# Band gaps for a set of crystals that contain rubidium

Here we give the band gaps of 15 crystals that contain rubidium. The values come from PBEsol calculations in the unnamed code. Unlike the other columns, the mean atomic mass follows directly from the formula.

| crystal | band gap (eV) | mean atomic mass (u) |
|---|---|---|
| Rb2GeF6 (Fm-3m) | 6.25 | 39.73 |
| Rb2LiAsF6 (Fm-3m) | 4.54 | 36.68 |
| RbBr (Pm-3m) | 4.04 | 82.69 |
| RbZnF3 (cubic perovskite) | 3.69 | 41.57 |
| Rb2ScAgCl6 (Fm-3m) | 3.11 | 53.65 |
| RbH (rock salt) | 2.69 | 43.24 |
| Rb2S (antifluorite) | 2.00 | 67.67 |
| Rb2LiRhF6 (Fm-3m) | 1.86 | 39.48 |
| RbMnF3 (Pm-3m) | 1.37 | 39.48 |
| Rb2PdP2 (Cmcm) | 1.00 | 67.86 |
| RbNiBr3 (P6_3/mmc) | 0.54 | 76.77 |
| RbHgF3 (cubic perovskite) | 0.44 | 68.61 |
| RbAu (CsCl type) | 0.15 | 141.22 |
| CsRb (Cmmm) | 0.00 | 109.19 |
| Rb3As (P6/mmm) | 0.00 | 82.83 |

The table shows a trend. When the band gap is larger, the mean atomic mass is mostly lower. RbMnF3 and RbBr are a counterexample. With 4.04 eV against 1.37 eV, RbBr has the larger band gap. But its mean atomic mass is higher: 82.69 u, against 39.48 u for RbMnF3.